# Calculated volume per atom and Fermi velocity of crystals of two elements

This table summarizes volume per atom and Fermi velocity of 17 crystals of two elements, as computed at the PBE+rVV10L level with VASP 6.6.1. Unlike the other columns, the mean atomic mass comes from the formula alone.

| crystal | mean atomic mass (u) | volume per atom (Å³) | mean Fermi velocity (×10⁵ m/s) |
|---|---|---|---|
| SnSb (rock salt) | 120 | 29.127 | 13.3 |
| InAg (WC type) | 111 | 20.809 | 11.4 |
| ZrN (rock salt) | 53 | 12.058 | 10.1 |
| AlAg (R-3m) | 67 | 16.699 | 9.6 |
| AuSn3 (Cu3Au type) | 138 | 24.527 | 9.1 |
| Cu3Au (Cu3Au type) | 97 | 13.309 | 8.5 |
| AlCu (Pmmn) | 45 | 13.584 | 8.0 |
| SnC (rock salt) | 65 | 13.662 | 6.6 |
| MoC (WC type) | 54 | 10.336 | 5.6 |
| AlRu (CsCl type) | 64 | 13.458 | 5.5 |
| FePt (P4/mmm) | 125 | 13.845 | 5.1 |
| WGe2 (I4/mmm) | 110 | 15.376 | 4.5 |
| HfTa (Cmmm) | 180 | 19.800 | 4.0 |
| GaPt3 (Cu3Au type) | 164 | 15.145 | 3.4 |
| ScCd (CsCl type) | 79 | 21.859 | 3.3 |
| NbRu (CsCl type) | 97 | 15.940 | 3.3 |
| HfTi (Cmmm) | 113 | 19.644 | 2.9 |

In this set, Fermi velocity and mean atomic mass appear unrelated.